For each of 8 crystals that contain zirconium, the table gives the minimum direct gap and mean nearest-neighbour distance, computed with PBEsol using the VASP 6.6.1 code.

```
crystal     structure  minimum direct gap (eV)  mean nearest-neighbour distance (Å)
Zr3HfSe8         Pmm2                      0.3                               2.6638
Zr3SnO8         Pm-3m                      0.4                               2.1978
Zr2HfTiO8         P-1                      2.5                               2.0103
ZrGeO4         P2_1/c                      2.6                               1.9002
ZrTiSi2O8       I-4m2                      2.7                               1.7027
ZrSiO4           C2/m                      4.3                               1.7553
Zr2SiGeO8          C2                      4.8                               1.7273
ZrSi4GeO12         C2                      4.8                               1.6506
```

For mean nearest-neighbour distance, Zr3HfSe8 sits at the upper end of the table with 2.6638 Å and ZrSi4GeO12 at the lower end with 1.6506 Å. The minimum direct gap and the mean nearest-neighbour distance pull in opposite directions for most of these crystals, a larger minimum direct gap generally coming with a smaller mean nearest-neighbour distance. The trend is not without exceptions. The minimum direct gap of ZrSiO4 is larger than that of ZrTiSi2O8, 4.3 eV compared with 2.7 eV, but the mean nearest-neighbour distance of ZrSiO4 is larger: 1.7553 Å against 1.7027 Å.